**Crystals that contain hafnium: Young's modulus and formation energy**

Each of the 10 crystals that contain hafnium below appears with its Young's modulus and formation energy, computed with PET-OMAD-S in UPET.

```
crystal	Young's modulus (GPa)	formation energy (eV/atom)
ZrHf4N5 (Immm)	386	-1.9471
HfTiN2 (P-6m2)	371	-1.8575
Hf5Nb3N8 (P2/m)	369	-1.6741
HfNb4N5 (I4/m)	366	-1.3840
MgHf2ZnAl8N12 (Cm)	224	-1.3704
HfGeN2 (P4/mmm)	254	-0.7237
HfCu2HgSeS3 (Cm)	38	-0.6060
Hf2SiGe3 (C2)	203	-0.5469
HfPd2PtGe2 (P2/m)	85	-0.5434
HfWC (P3m1)	266	-0.4574
```

Across the table, formation energy and Young's modulus tend to move in opposite directions: where the formation energy is higher, the Young's modulus is mostly lower. One case against the tendency: HfWC, with a higher formation energy than HfCu2HgSeS3 (-0.4574 eV/atom against -0.6060 eV/atom), has a Young's modulus of 266 GPa, which is higher than the 38 GPa of HfCu2HgSeS3. For Young's modulus, the extremes are ZrHf4N5 with 386 GPa and HfCu2HgSeS3 with 38 GPa.